Density of states near the Fermi level, maximum zone-centre phonon frequency without LO shift, band gap and mean nearest-neighbour distance in a set of crystals of space group P-3m1

For 7 crystals of space group P-3m1, the density of states near the Fermi level, maximum zone-centre phonon frequency without LO shift, band gap and mean nearest-neighbour distance were calculated with LDA using the unnamed code, and the results are collected in the table below.

```
crystal    DOS within 0.2 eV of the Fermi level (states/eV per atom)  max. phonon at Γ, no LO shift (cm⁻¹)  band gap (eV)  mean nearest-neighbour distance (Å)
InBN2                                                          0.261                               1514.05            0.0                               1.5890
Ag2GePbO4                                                      0.372                                543.86            0.0                               2.0681
Co2RuSi6                                                       0.337                                393.17            0.0                               2.2712
Ru2W                                                           0.908                                216.81            0.0                               2.5756
WMo2                                                           0.560                                243.01            0.0                               2.6998
Ta2W                                                           0.934                                170.79            0.0                               2.7614
Nb2W                                                           0.829                                226.41            0.0                               2.7628
```

Taken as a whole, the table suggests that a lower maximum zone-centre phonon frequency without LO shift usually accompanies a higher density of states near the Fermi level. One departure from the trend involves Ag2GePbO4 and Co2RuSi6. The density of states near the Fermi level is 0.372 states/eV per atom for Ag2GePbO4 and 0.337 states/eV per atom for Co2RuSi6, whereas the maximum zone-centre phonon frequency without LO shift is 543.86 cm⁻¹ and 393.17 cm⁻¹ respectively, so the maximum zone-centre phonon frequency without LO shift of Ag2GePbO4 is higher despite its higher density of states near the Fermi level. Splitting the table, the 4 entries that contain tungsten average 214.25 cm⁻¹ in maximum zone-centre phonon frequency without LO shift, compared with 817.03 cm⁻¹ for the others. The band gaps here, obtained with LDA, are likely to be smaller than measured values, as is usual for this method.